Crystals of space group R3 that contain oxygen compared by band gaps

For 17 crystals of space group R3 that contain oxygen, band gaps were calculated with PBE in CP2K and are tabulated below. Before these calculations, each structure was relaxed with PBEsol. Unlike the other columns, the mean atomic mass is fixed by the formula alone.

| crystal | band gap (eV) | mean atomic mass (u) |
|---|---|---|
| ScAlGaInO6 | 3.251 | 35.2 |
| CrNiBi2O6 | 0.000 | 62.5 |
| LuGa2InO6 | 2.307 | 52.5 |
| Na2HfMoO6 | 1.860 | 41.6 |
| Li2Ta2Te3O3 | 0.000 | 80.7 |
| Sc2NiBiO6 | 0.000 | 45.4 |
| Ti2RuBiO6 | 0.000 | 50.2 |
| YAl3O6 | 5.123 | 26.6 |
| Y3AlO6 | 4.705 | 39.0 |
| Pd3TeO6 | 0.000 | 54.3 |
| Mg2TiSnO6 | 3.227 | 31.1 |
| Li2ZrWO6 | 3.332 | 38.5 |
| Sc3BiO6 | 3.036 | 44.0 |
| BaHfFe2O6 | 1.057 | 52.4 |
| TiFe2BiO6 | 0.000 | 46.5 |
| LuGaO3 | 3.183 | 58.5 |
| GaInBi2O6 | 1.671 | 69.8 |

Band gap and mean atomic mass tend to move in opposite directions across the table. Compared with Sc2NiBiO6, LuGaO3 has a larger band gap, 3.183 eV against 0.000 eV, but a higher mean atomic mass, 58.5 u against 45.4 u. GaInBi2O6 and Ti2RuBiO6 also deviate, since GaInBi2O6 has the larger band gap (1.671 eV vs. 0.000 eV) but the higher mean atomic mass (69.8 u vs. 50.2 u). Measured band gaps are usually larger than those calculated with PBE. Whether every one of these crystals can be made is not shown by these calculations. Some exist only on paper.